Computed density and longitudinal speed of sound of crystals of space group I4/mmm

Listed below are 12 crystals of space group I4/mmm. For each, the density and longitudinal speed of sound were obtained by calculation with PBEsol in the unnamed plane-wave code.

```json
[
  {"crystal": "Nb2VCN2", "density (g/cm³)": 7.57, "longitudinal speed of sound (km/s)": 7.93},
  {"crystal": "Cr2Ga", "density (g/cm³)": 7.95, "longitudinal speed of sound (km/s)": 6.65},
  {"crystal": "Ba3In2O5F2", "density (g/cm³)": 6.39, "longitudinal speed of sound (km/s)": 4.78},
  {"crystal": "ThAl8Cu4", "density (g/cm³)": 5.85, "longitudinal speed of sound (km/s)": 5.64},
  {"crystal": "Ti2MoCN2", "density (g/cm³)": 6.67, "longitudinal speed of sound (km/s)": 9.24},
  {"crystal": "K2Na2I2O", "density (g/cm³)": 3.09, "longitudinal speed of sound (km/s)": 3.02},
  {"crystal": "HfTi2CN2", "density (g/cm³)": 8.40, "longitudinal speed of sound (km/s)": 7.97},
  {"crystal": "Al2Ni5Pt", "density (g/cm³)": 9.69, "longitudinal speed of sound (km/s)": 5.92},
  {"crystal": "Ca4P2O", "density (g/cm³)": 2.68, "longitudinal speed of sound (km/s)": 6.94},
  {"crystal": "Ti3VC4", "density (g/cm³)": 5.26, "longitudinal speed of sound (km/s)": 10.26},
  {"crystal": "YFe2Si2", "density (g/cm³)": 5.89, "longitudinal speed of sound (km/s)": 6.78},
  {"crystal": "Cu5Ag3", "density (g/cm³)": 9.91, "longitudinal speed of sound (km/s)": 4.57}
]
```

No systematic dependence of the longitudinal speed of sound on the density can be discerned among the crystals listed. Of the crystals listed, 3 contain oxygen. Their mean density is 4.05 g/cm³, while that of the others is 7.47 g/cm³. The calculations do not show which of these crystals can actually be prepared. Some have been described only theoretically.